### Density of states near the Fermi level, work function, mean nearest-neighbour distance and surface energy in films that contain nitrogen, computed values

Below are 11 films that contain nitrogen. We calculated their density of states near the Fermi level, work function, mean nearest-neighbour distance and surface energy with PBEsol, using the unnamed plane-wave code.

```
crystal         crystal structure    film  DOS within 0.2 eV of the Fermi level (states/eV per atom)  work function (eV)  mean nearest-neighbour distance (Å)  surface energy (J/m²)
Y4HfN5(110)                  I4/m  21.3 Å                                                        0.2               1.523                                2.287                  1.841
Hf2CN(10-10)                P-3m1  11.0 Å                                                        0.5               3.405                                2.228                  2.770
Zr2CN(110)                 P4/mmm   4.6 Å                                                        0.3               2.537                                2.203                  1.812
Zr2HfN3(010)                 Immm   9.1 Å                                                        0.4               2.200                                2.189                  1.701
Nb4CN2(100)                 I-4m2  10.9 Å                                                        0.5               3.487                                2.119                  1.841
TaMo3N4(10-10)              P-3m1   7.4 Å                                                        0.6               4.629                                2.112                  2.378
Nb2N(10-10)                 P-31m  13.7 Å                                                        0.6               3.877                                2.111                  3.022
MoN(11-20)               P6_3/mmc   5.7 Å                                                        0.6               4.243                                2.065                  2.611
TiN(110)                rock salt  13.4 Å                                                        0.4               3.171                                2.050                  2.992
Ti2N(110)                  rutile  10.4 Å                                                        0.8               3.614                                2.031                  2.702
Nb2N3(10-10)                P-3m1  10.4 Å                                                        0.3               3.514                                1.806                  2.254
```

The work function spans from 1.523 eV for Y4HfN5(110) to 4.629 eV for TaMo3N4(10-10). Compare the density of states near the Fermi level and work function columns. Mostly, where the density of states near the Fermi level is higher, the work function is larger too. Compare Hf2CN(10-10) (density of states near the Fermi level 0.5 states/eV per atom, work function 3.405 eV) with Nb2N3(10-10) (density of states near the Fermi level 0.3 states/eV per atom, work function 3.514 eV). Hf2CN(10-10) has the higher density of states near the Fermi level, yet the smaller work function. There is a further exception. Ti2N(110) has a higher density of states near the Fermi level than TaMo3N4(10-10), 0.8 states/eV per atom against 0.6 states/eV per atom. Its work function, however, is smaller. The values are 3.614 eV for Ti2N(110) and 4.629 eV for TaMo3N4(10-10). Split the table into two groups. The 3 crystals that contain hafnium have a mean work function of 2.376 eV. The rest have a mean of 3.634 eV.